## Calculated net spin moment per atom, degree of spin polarisation near the Fermi level and density of states near the Fermi level for crystals of two elements

Calculations with SCAN in VASP give the net spin moment per atom, degree of spin polarisation near the Fermi level and density of states near the Fermi level shown here. The set holds 11 crystals of two elements. Each crystal structure was first relaxed with r2SCAN, then used in these calculations. The formula fixes the mean atomic mass. It is not an output of the calculations.

\begin{tabular}{lrrrr}
\hline
crystal & net moment per atom (μB) & degree of spin polarisation (\%) & mean atomic mass (u) & DOS within 0.2 eV of the Fermi level (states/eV per atom) \\
\hline
ZrMn2 (cubic Laves) & 1.0 & 18 & 67 & 1.22 \\
CoNi3 (P6\_3/mmc) & 1.0 & 79 & 59 & 1.20 \\
Ni3Pt (Cu3Au type) & 0.7 & 73 & 93 & 1.18 \\
V3Cu (Pm-3n) & 0.4 & 28 & 54 & 1.14 \\
CoPd3 (P6\_3/mmc) & 0.8 & 75 & 95 & 1.04 \\
CoCu3 (P6\_3/mmc) & 0.4 & 68 & 62 & 0.97 \\
AlCo (P2\_13) & 0.2 & 18 & 43 & 0.76 \\
LuNi5 (P6/mmm) & 0.3 & 52 & 78 & 0.73 \\
Ti3Cu4 (I4/mmm) & 0.1 & 7 & 57 & 0.38 \\
CrTe (NiAs type) & 2.0 & 100 & 90 & 0.35 \\
CoGe (P2\_13) & 0.5 & 36 & 66 & 0.23 \\
\hline
\end{tabular}

Net spin moment per atom and degree of spin polarisation near the Fermi level tend to move together. Where the net spin moment per atom is larger, the degree of spin polarisation near the Fermi level is mostly higher. ZrMn2 goes against this. Its net spin moment per atom is larger than that of CoCu3, 1.0 μB against 0.4 μB. Yet its degree of spin polarisation near the Fermi level is lower: 18 % against 68 %. Compare the two ends. CrTe shows the highest degree of spin polarisation near the Fermi level, 100 %. Ti3Cu4 shows the lowest degree of spin polarisation near the Fermi level, 7 %.